**Work function and mean nearest-neighbour distance in a set of films with (010) faces that contain tellurium**

The following table holds calculated values. It gives the work function and mean nearest-neighbour distance for 11 films with (010) faces that contain tellurium. The calculations used PBEsol in the unnamed code.

```
crystal          crystal structure                    film  work function (eV)  mean nearest-neighbour distance (Å)
Ge2BiSbTe5(010)                 Cm                   9.1 Å                 4.6                                2.801
PdPtTe4(010)                P2_1/c                  10.2 Å                 4.5                                2.674
CoTe2(010)                       –  9 Å, Te at the surface                 4.8                                2.471
V2SbTeS(010)                P2_1/m                   8.3 Å                 4.5                                2.405
CrIn2TeO8(010)                Cmmm                  10.3 Å                 6.1                                1.948
Co3Te4S2(010)                    –   9 Å, S at the surface                 5.0                                2.365
Co3Te4Se2(010)                   –  9 Å, Se at the surface                 5.0                                2.431
RuTeSe(010)                 Pmn2_1                   6.2 Å                 4.7                                2.431
Pt2TeSe2S(010)                  Cm                   5.7 Å                 5.3                                2.402
Cu2GeTe2S(010)                   –  13 Å, S at the surface                 4.8                                2.392
GaIn3Te4(010)                  P-1                  20.9 Å                 4.1                                2.961
```

As a rule, a larger mean nearest-neighbour distance goes with a smaller work function in this table. CoTe2(010) and V2SbTeS(010) form an exception. CoTe2(010) has the larger mean nearest-neighbour distance of the two, with 2.471 Å against 2.405 Å. Its work function, however, is larger, with 4.8 eV against 4.5 eV.

Co3Te4Se2(010) and Cu2GeTe2S(010) form another exception. Co3Te4Se2(010) has the larger mean nearest-neighbour distance, at 2.431 Å against 2.392 Å. Yet its work function is larger, at 5.0 eV against 4.8 eV. The work function ranges from 4.1 eV for GaIn3Te4(010) to 6.1 eV for CrIn2TeO8(010).